The table lists the density and band gap of 14 crystals of three elements, calculated with GFN1-xTB in tblite 0.8.0.

```
crystal   structure  density (g/cm³)  band gap (eV)
W3MoSe8        Pmm2             9.30          1.197
WMoSe4         Pmma             8.53          1.198
Ag4BrCl3     P4/mmm             6.44          0.765
CuAgBr2      P4/mmm             6.06          1.335
Cu2HgI4       P-42m             5.82          2.637
Zr2CuSe4     spinel             5.71          0.000
HfSi4C5          Cm             4.79          1.326
HfSi5N8         I-4             4.63          2.038
ZrTi7S8       P-6m2             4.40          0.000
Si2Ge3C3        R3m             4.38          0.682
Si7Ge8Sn         Cm             3.94          0.307
TiSi2N4       I-42d             3.68          1.080
AlB3N4        P-43m             3.31          5.228
B2PN           Ima2             3.09          1.599
```

Cu2HgI4 and Zr2CuSe4 have nearly the same density (5.82 g/cm³ and 5.71 g/cm³) but clearly different values of the band gap (2.637 eV and 0.000 eV). No systematic trend connects the density with the band gap in the table. The 4 crystals that contain nitrogen have a mean band gap of 2.486 eV, compared with 0.945 eV for the others.